# Table of defect formation energy, outward shift of the neighbours and maximum shift of a host atom for point defects in crystals that contain titanium

This table gives calculated defect formation energy, outward shift of the neighbours and maximum shift of a host atom for 8 point defects in crystals that contain titanium. The method is MACE-MPA-0, and the program is MACE.

| crystal | crystal structure | defect | defect formation energy (eV) | mean outward shift of neighbours (Å) | max. shift of a host atom (Å) |
|---|---|---|---|---|---|
| TiSiC2 | R3m | C-on-Si antisite, cell of 28 atoms | 3.63 | -0.29 | 0.382 |
| Ba2TiSnO6 | Amm2 | O vacancy (next to 1 Ti), cell of 29 atoms | 4.13 | 0.37 | 0.368 |
| TiOsP | P-62m | Os vacancy, cell of 26 atoms | 0.90 | -0.02 | 0.187 |
| Ti3Ta3Si2C4 | P3m1 | C vacancy (site 3 of 4), cell of 47 atoms | 2.22 | 0.04 | 0.138 |
| TiMo3N4 | P-6m2 | Ti vacancy, +1.5% biaxial strain in the (0001) plane, cell of 31 atoms | 2.97 | 0.07 | 0.133 |
| Ti2N | I4_1/amd | N vacancy, cell of 29 atoms | 0.26 | 0.03 | 0.096 |
| Ti | fcc | Ti vacancy, cell of 35 atoms | 2.08 | -0.01 | 0.070 |
| Ti3Al5Co4 | Pm | Al-on-Ti antisite (site 2 of 3), cell of 24 atoms | 0.53 | 0.01 | 0.054 |

The largest maximum shift of a host atom belongs to the C-on-Si antisite in TiSiC2 (0.382 Å), the smallest maximum shift of a host atom to the Al-on-Ti antisite in Ti3Al5Co4 (0.054 Å). The maximum shift of a host atom and the defect formation energy tend to rise together: a larger maximum shift of a host atom usually comes with a higher defect formation energy. The tendency does not hold for the Os vacancy in TiOsP and the Ti vacancy in TiMo3N4. The maximum shift of a host atom of the Os vacancy in TiOsP is larger (0.187 Å against 0.133 Å), but its defect formation energy is lower (0.90 eV against 2.97 eV). Neutral defects only. The reference for exchanged atoms is the pure elements.